# Maximum zone-centre phonon frequency without LO shift, band gap, mean nearest-neighbour distance and minimum optical phonon frequency for crystals that contain magnesium

The table holds calculated maximum zone-centre phonon frequency without LO shift, band gap, mean nearest-neighbour distance and minimum optical phonon frequency. It covers 8 crystals that contain magnesium. The method is r2SCAN, and the program is VASP.

```
crystal,"max. phonon at Γ, no LO shift (cm⁻¹)",band gap (eV),mean nearest-neighbour distance (Å),min. optical phonon at Γ (cm⁻¹)
MgNi3C (Pm-3m),592,0.0,2.0492,133.1
MgAuSb (half-Heusler),194,0.0,2.8027,119.5
Mg3AsP (Pmm2),377,1.7,2.6061,111.1
MgIn3 (Cu3Au type),162,0.0,3.2460,61.3
Mg2CdBi2 (P-3m1),207,0.0,2.9811,48.4
MgCdTe2 (R3m),250,1.8,2.8079,34.8
MgHg3Se2S2 (R3m),297,0.0,2.5798,18.3
Mg4PI5 (P-62m),391,1.8,2.6671,-133.3
```

- The mean nearest-neighbour distance ranges from 2.0492 Å for MgNi3C to 3.2460 Å for MgIn3.
- A higher maximum zone-centre phonon frequency without LO shift tends to go with a smaller mean nearest-neighbour distance.
- Mg4PI5 and MgHg3Se2S2 run against this tendency. The maximum zone-centre phonon frequency without LO shift of Mg4PI5 is higher, at 391 cm⁻¹ against 297 cm⁻¹. Yet its mean nearest-neighbour distance is larger, at 2.6671 Å against 2.5798 Å.

Phonon frequencies below zero in this table are imaginary frequencies written as negative numbers. Such a frequency shows that the structure is not stable as given.